For 9 point defects in crystals that contain antimony, the defect formation energy and maximum shift of a host atom were calculated with PET-OMat-S in UPET, and the results are collected in the table.

\begin{tabular}{lrrrr}
\hline
crystal & crystal structure & defect & defect formation energy (eV) & max. shift of a host atom (Å) \\
\hline
InSb & I-4m2 & Sb-on-In antisite, cell of 32 atoms & 0.398 & 0.05 \\
Ga2In4SbAs5 & P3m1 & Sb-on-As antisite (site 1 of 5), cell of 36 atoms & 0.134 & 0.13 \\
Na2Zn2SbAs & P4mm & Zn-on-Na antisite (9-fold site), cell of 24 atoms & 1.616 & 0.16 \\
TaRuSb & half-Heusler & Sb-on-Ru antisite, cell of 24 atoms & 6.083 & 0.25 \\
Al2Ga3Sb3As2 & R3m & Sb-on-Al antisite (next to 4 Sb), cell of 30 atoms & 1.681 & 0.28 \\
Ga2In2SbP3 & Cmm2 & Sb-on-Ga antisite, cell of 32 atoms & 1.646 & 0.37 \\
SbTeCl & – & Sb vacancy, sheet, cell of 35 atoms & 1.635 & 0.75 \\
Al5BiSb4 & I-4m2 & Bi interstitial, cell of 51 atoms & 2.770 & 2.19 \\
In3SbAs2 & P3m1 & As interstitial, cell of 25 atoms & 1.869 & 2.42 \\
\hline
\end{tabular}

- Of the crystals in the table, the Sb-on-Ru antisite in TaRuSb has the highest defect formation energy at 6.083 eV, and the Sb-on-As antisite in Ga2In4SbAs5 has the lowest, at 0.134 eV.
- As a rule, the crystals with the higher defect formation energy are also those whose maximum shift of a host atom is larger.
- The Sb-on-Ru antisite in TaRuSb and the Sb vacancy in SbTeCl go against this tendency. The defect formation energy of the Sb-on-Ru antisite in TaRuSb is higher (6.083 eV against 1.635 eV), while its maximum shift of a host atom is smaller: 0.25 Å against 0.75 Å.
- Grouping the table shows a mean defect formation energy of 1.012 eV among the 4 crystals that contain indium and of 2.757 eV among the remainder.